### Crystals of two elements, band gaps

This table holds the calculated band gaps of 7 crystals of two elements. The calculations were done in the unnamed plane-wave code at the r2SCAN+rVV10 level. The mean atomic mass is taken from the formula of each crystal rather than from the calculations.

<table>
<tr><th>crystal</th><th>mean atomic mass (u)</th><th>band gap (eV)</th></tr>
<tr><td>TeS2 (CdI2 type)</td><td>63.91</td><td>0.4</td></tr>
<tr><td>RbCl (CsCl type)</td><td>60.46</td><td>5.8</td></tr>
<tr><td>CdBr2 (P6_3mc)</td><td>90.74</td><td>3.5</td></tr>
<tr><td>In3Se (Cu3Au type)</td><td>105.86</td><td>0.0</td></tr>
<tr><td>AuI (P4_2/ncm)</td><td>161.94</td><td>1.6</td></tr>
<tr><td>LiH (CsCl type)</td><td>3.97</td><td>1.1</td></tr>
<tr><td>Ga2S3 (Imm2)</td><td>47.13</td><td>2.0</td></tr>
</table>

If you sort the crystals by band gap, the mean atomic mass does not rise or fall in any clear pattern.